I ran r2SCAN calculations in VASP for 13 films that contain lanthanum, and the table collects their ionisation energy, band gap and surface energy.

| crystal | crystal structure | film | ionisation energy (eV) | band gap (eV) | surface energy (J/m²) |
|---|---|---|---|---|---|
| LaOF(0001) | R-3m | 13.4 Å | 5.813 | 4.51 | 0.920 |
| LaNbO4(001) | I4_1/a | 8.8 Å | 7.139 | 4.41 | 0.807 |
| La2O3(0001) | P-3m1 | 6.2 Å | 5.796 | 4.40 | 0.800 |
| LaAlO3(11-20) | R-3c | 5.4 Å | 5.929 | 4.17 | 1.361 |
| KLaTiO4(100) | P4/nmm | 7.6 Å | 4.768 | 3.41 | 0.909 |
| La2SO2(11-20) | P-3m1 | 4.0 Å | 4.759 | 3.24 | 0.904 |
| LaLuO3(001) | P2_1/m | 13.3 Å | 4.167 | 3.20 | 1.847 |
| LaTaSiGeO8(100) | I-4m2 | 10.4 Å | 7.152 | 3.01 | 0.699 |
| CaLaAlO4(100) | I4mm | 5.6 Å | 4.015 | 2.46 | 1.568 |
| LaSO(110) | Cmce | 8.1 Å | 3.930 | 2.33 | 0.979 |
| LaHS(100) | P4/nmm | 8.1 Å | 4.341 | 1.67 | 0.993 |
| LaCuSeO(100) | P4/nmm | 6.0 Å | 3.304 | 1.20 | 0.854 |
| LaBC(100) | I4mm | 9.9 Å | 2.402 | 0.72 | 0.939 |

Band gap ranges from 0.72 eV for LaBC(100) up to 4.51 eV for LaOF(0001). I see a general tendency for a higher ionisation energy to go with a larger band gap. LaTaSiGeO8(100) does not fit the trend. Compared with La2O3(0001), its ionisation energy is higher (7.152 eV against 5.796 eV), while its band gap is smaller (3.01 eV against 4.40 eV).